Here we gather the calculated minimum direct gap and volume per atom of 8 crystals that contain oxygen. Every value was obtained with BLYP using SIESTA.

```
crystal            minimum direct gap (eV)  volume per atom (Å³)
WSnO5 (I4mm)                         1.469                  19.9
Ta2O5 (I4/mmm)                       1.557                  19.5
Ca2HfSnO6 (Amm2)                     2.475                  14.6
HfO2 (P4_2/mnm)                      3.707                  13.1
Nb2O5 (C2/c)                         2.469                  12.9
HfTiO4 (I4_1/amd)                    3.393                  12.7
SnO2 (P4_2/nmc)                      0.212                  12.6
Ga4GeO8 (C2/m)                       1.491                  11.9
```

The two ends of the table in volume per atom are WSnO5, with 19.9 Å³, and Ga4GeO8, with 11.9 Å³, the former having the largest volume per atom and the latter the smallest volume per atom. Comparing the volume per atom with the minimum direct gap across the table, we find no consistent pattern connecting them. A close similarity in volume per atom does not guarantee one in minimum direct gap. HfTiO4 (12.7 Å³) and SnO2 (12.6 Å³) are a case in point, with a minimum direct gap of 3.393 eV and 0.212 eV.